This page gathers density, band gap, formation energy and mean nearest-neighbour distance for 8 crystals that contain cadmium. None of these numbers are measured. They come from r2SCAN calculations run in the unnamed plane-wave code.

```
crystal	density (g/cm³)	band gap (eV)	formation energy (eV/atom)	mean nearest-neighbour distance (Å)
Zn3Cd2Se2S3 (Cm)	4.87	1.76	-0.868	2.40
Cd5HgSeS5 (P31m)	5.32	1.18	-0.717	2.56
CdAgAuSiS4 (I-4)	5.40	0.99	-0.487	2.29
Cd4HgTe5 (Imm2)	6.06	0.77	-0.490	2.84
Th3Cd5 (Cmcm)	9.67	0.00	-0.134	3.04
CdCu2SnTe4 (Aem2)	5.93	0.00	-0.216	2.62
CdHg3Te4 (P-43m)	7.17	0.00	-0.287	2.84
Cd3P2 (Pn-3m)	5.57	0.00	0.051	2.68
```

The largest mean nearest-neighbour distance in the table belongs to Th3Cd5 (3.04 Å). The smallest mean nearest-neighbour distance belongs to CdAgAuSiS4 (2.29 Å). On the whole, a higher density goes with a larger mean nearest-neighbour distance in this table. Expect some exceptions. An example that breaks the pattern: CdAgAuSiS4 (density 5.40 g/cm³, mean nearest-neighbour distance 2.29 Å) and Zn3Cd2Se2S3 (density 4.87 g/cm³, mean nearest-neighbour distance 2.40 Å). Although the density of CdAgAuSiS4 is higher, its mean nearest-neighbour distance is smaller.